## Calculated distance to the site's neighbours, density of states near the Fermi level and change in volume per atom of point defects in crystals that contain gallium

This table holds distance to the site's neighbours, density of states near the Fermi level and change in volume per atom of 10 point defects in crystals that contain gallium, all worked out by calculation in VASP with r2SCAN.

```json
[
  {"crystal": "Ga3Sb2P", "crystal structure": "P3m1", "defect": "16.7% Ge", "mean distance to neighbours (Å)": 2.5703, "DOS within 0.4 eV of the Fermi level (states/eV per atom)": 0.221, "change in volume (%)": 1.7},
  {"crystal": "Ga2SbP", "crystal structure": "R3m", "defect": "12.5% Cd", "mean distance to neighbours (Å)": 2.6274, "DOS within 0.4 eV of the Fermi level (states/eV per atom)": 0.144, "change in volume (%)": 1.6},
  {"crystal": "Ti2GaC", "crystal structure": "P6_3/mmc", "defect": "12.5% Pb", "mean distance to neighbours (Å)": 2.9937, "DOS within 0.4 eV of the Fermi level (states/eV per atom)": 0.339, "change in volume (%)": 1.6},
  {"crystal": "Ga6AsP2N3", "crystal structure": "P3m1", "defect": "5.56% Mg", "mean distance to neighbours (Å)": 2.3827, "DOS within 0.4 eV of the Fermi level (states/eV per atom)": 0.089, "change in volume (%)": 0.1},
  {"crystal": "Al3Ga3PN5", "crystal structure": "P3m1", "defect": "C-doped, cell of 36 atoms", "mean distance to neighbours (Å)": 1.9349, "DOS within 0.4 eV of the Fermi level (states/eV per atom)": 0.041, "change in volume (%)": 0.1},
  {"crystal": "Zr10AlGaSn6", "crystal structure": "P-31m", "defect": "5% Hf", "mean distance to neighbours (Å)": 3.0297, "DOS within 0.4 eV of the Fermi level (states/eV per atom)": 0.588, "change in volume (%)": -0.2},
  {"crystal": "GaIn2Te3", "crystal structure": "P-3m1", "defect": "Si-doped, cell of 24 atoms", "mean distance to neighbours (Å)": 2.9432, "DOS within 0.4 eV of the Fermi level (states/eV per atom)": 0.420, "change in volume (%)": -0.4},
  {"crystal": "YTi2Ga4", "crystal structure": "I4/mmm", "defect": "6.25% Si", "mean distance to neighbours (Å)": 2.7744, "DOS within 0.4 eV of the Fermi level (states/eV per atom)": 0.705, "change in volume (%)": -0.6},
  {"crystal": "GaIn2BiP2", "crystal structure": "P3m1", "defect": "Sn-doped, cell of 24 atoms", "mean distance to neighbours (Å)": 2.6503, "DOS within 0.4 eV of the Fermi level (states/eV per atom)": 0.092, "change in volume (%)": -0.8},
  {"crystal": "Hf2GaSb3", "crystal structure": "P-4m2", "defect": "12.5% W", "mean distance to neighbours (Å)": 2.9091, "DOS within 0.4 eV of the Fermi level (states/eV per atom)": 0.322, "change in volume (%)": -1.7}
]
```

- As a rule, though with exceptions, a crystal with a larger distance to the site's neighbours here also has a higher density of states near the Fermi level.
- One exception: Ti2GaC with 12.5% Pb has a larger distance to the site's neighbours than YTi2Ga4 with 6.25% Si, 2.9937 Å against 2.7744 Å, but a lower density of states near the Fermi level, 0.339 states/eV per atom against 0.705 states/eV per atom.
- Sn-doped GaIn2BiP2 and Ga3Sb2P with 16.7% Ge give one more counter-example. With the larger distance to the site's neighbours of the two, 2.6503 Å against 2.5703 Å, Sn-doped GaIn2BiP2 still has the lower density of states near the Fermi level: 0.092 states/eV per atom against 0.221 states/eV per atom.
- Of the crystals listed, Zr10AlGaSn6 with 5% Hf has the largest distance to the site's neighbours (3.0297 Å). The smallest belongs to C-doped Al3Ga3PN5 (1.9349 Å).
- Taking the 5 crystals that contain phosphorus, the distance to the site's neighbours averages 2.4331 Å, against 2.9300 Å for the remainder.